# Results for elemental crystals: elastic constant C44, elastic constant C11 and transverse speed of sound

The 14 elemental crystals in the following table were each treated with MACE-MPA-0 in MACE 0.3.16, and the table shows the calculated elastic constant C44, elastic constant C11 and transverse speed of sound.

```json
[
  {"crystal": "Ru (fcc)", "C44 (GPa)": 270.86, "C11 (GPa)": 524, "transverse speed of sound (km/s)": 4.2},
  {"crystal": "Au (fcc)", "C44 (GPa)": 27.16, "C11 (GPa)": 151, "transverse speed of sound (km/s)": 1.0},
  {"crystal": "Ag (hcp)", "C44 (GPa)": 23.38, "C11 (GPa)": 119, "transverse speed of sound (km/s)": 1.7},
  {"crystal": "Si (diamond)", "C44 (GPa)": 67.38, "C11 (GPa)": 127, "transverse speed of sound (km/s)": 4.6},
  {"crystal": "Cu (hcp)", "C44 (GPa)": 38.57, "C11 (GPa)": 200, "transverse speed of sound (km/s)": 2.3},
  {"crystal": "Mg (hcp)", "C44 (GPa)": 18.24, "C11 (GPa)": 63, "transverse speed of sound (km/s)": 3.3},
  {"crystal": "Hf (hcp)", "C44 (GPa)": 56.66, "C11 (GPa)": 168, "transverse speed of sound (km/s)": 2.0},
  {"crystal": "Ac (fcc)", "C44 (GPa)": 23.08, "C11 (GPa)": 54, "transverse speed of sound (km/s)": 1.6},
  {"crystal": "Rh (fcc)", "C44 (GPa)": 185.82, "C11 (GPa)": 441, "transverse speed of sound (km/s)": 3.5},
  {"crystal": "W (bcc)", "C44 (GPa)": 142.68, "C11 (GPa)": 587, "transverse speed of sound (km/s)": 2.8},
  {"crystal": "Tc (fcc)", "C44 (GPa)": 87.59, "C11 (GPa)": 366, "transverse speed of sound (km/s)": 2.7},
  {"crystal": "Ru (hcp)", "C44 (GPa)": 187.62, "C11 (GPa)": 676, "transverse speed of sound (km/s)": 4.2},
  {"crystal": "Os (hcp)", "C44 (GPa)": 260.54, "C11 (GPa)": 851, "transverse speed of sound (km/s)": 3.7},
  {"crystal": "Pt (fcc)", "C44 (GPa)": 65.46, "C11 (GPa)": 293, "transverse speed of sound (km/s)": 1.5}
]
```

Crystals with a higher elastic constant C11 tend to have a higher elastic constant C44 as well, although the trend is not perfect. The trend does not hold everywhere. Compare Cu and Si, with an elastic constant C11 of 200 GPa and 127 GPa respectively. Although Cu has the higher elastic constant C11, its elastic constant C44 of 38.57 GPa is lower than the 67.38 GPa found for Si. Ru (fcc) has the highest elastic constant C44 in the table, at 270.86 GPa, whereas the lowest elastic constant C44 belongs to Mg, at 18.24 GPa.